## Mean nearest-neighbour distance, work function and layer spacing of sheets that contain selenium

This entry collects 9 sheets that contain selenium. For each one I list the mean nearest-neighbour distance, work function and layer spacing, calculated in VASP 6.6.1 at the PBE+D3(BJ) level.

<table>
<tr><th>crystal</th><th>form</th><th>mean nearest-neighbour distance (Å)</th><th>work function (eV)</th><th>layer spacing (Å)</th></tr>
<tr><td>CoSe</td><td>3 layers</td><td>2.30</td><td>4.25</td><td>5.314</td></tr>
<tr><td>ZrSnSe4</td><td>4 layers</td><td>2.70</td><td>5.83</td><td>6.014</td></tr>
<tr><td>NiSe</td><td>2 layers</td><td>2.35</td><td>4.87</td><td>5.136</td></tr>
<tr><td>Ta2NiSe5</td><td>2 layers</td><td>2.47</td><td>4.93</td><td>6.380</td></tr>
<tr><td>TiSe2</td><td>3 layers</td><td>2.54</td><td>5.35</td><td>5.925</td></tr>
<tr><td>HfTiSe4</td><td>2 layers</td><td>2.58</td><td>5.29</td><td>6.020</td></tr>
<tr><td>VSe2</td><td>4 layers</td><td>2.47</td><td>5.01</td><td>5.995</td></tr>
<tr><td>NbMoSe4</td><td>2 layers</td><td>2.55</td><td>5.50</td><td>6.295</td></tr>
<tr><td>VSnSe2S2</td><td>2 layers</td><td>2.45</td><td>5.56</td><td>5.767</td></tr>
</table>

As a rough rule, a larger work function comes with a larger mean nearest-neighbour distance in these crystals. Compare VSnSe2S2 and HfTiSe4. The work function of VSnSe2S2 is larger (5.56 eV against 5.29 eV), and still its mean nearest-neighbour distance is smaller (2.45 Å against 2.58 Å). Of all rows, ZrSnSe4 shows the largest mean nearest-neighbour distance, at 2.70 Å. The smallest mean nearest-neighbour distance belongs to CoSe, at 2.30 Å.